**Computed values for crystals of space group Cm that contain sulfur: formation energy and band gap**

For 10 crystals of space group Cm that contain sulfur, we collect here the formation energy and band gap as calculated with PBEsol using Quantum ESPRESSO 7.5. The mean atomic mass in the table requires no calculation, since it follows from the formula.

```
crystal     mean atomic mass (u)  formation energy (eV/atom)  band gap (eV)
Hg10TeSe8S                   140                       −0.18            0.0
Cd4HgS5                       81                       −0.54            0.6
Zn3Cd5S8                      63                       −0.69            1.2
MgCdS2                        50                       −1.02            2.0
Cd6Te2Se3S                   100                       −0.49            0.4
MnCdSeS                       70                       −0.45            0.2
NbVWS8                        53                       −0.42            0.0
Ti4SN4O                       30                       −1.60            1.8
Zn2Cd3S5                      63                       −0.69            1.3
TaNb2VS10                     53                       −0.59            0.0
```

The 3 crystals that contain selenium have a mean band gap of 0.2 eV, compared with 1.0 eV for the rest. Looking down the table, the crystals with a larger band gap mostly show a lower formation energy. Cd6Te2Se3S does not fit this tendency: its band gap is larger than that of TaNb2VS10 (0.4 eV against 0.0 eV), yet its formation energy is higher (−0.49 eV/atom against −0.59 eV/atom).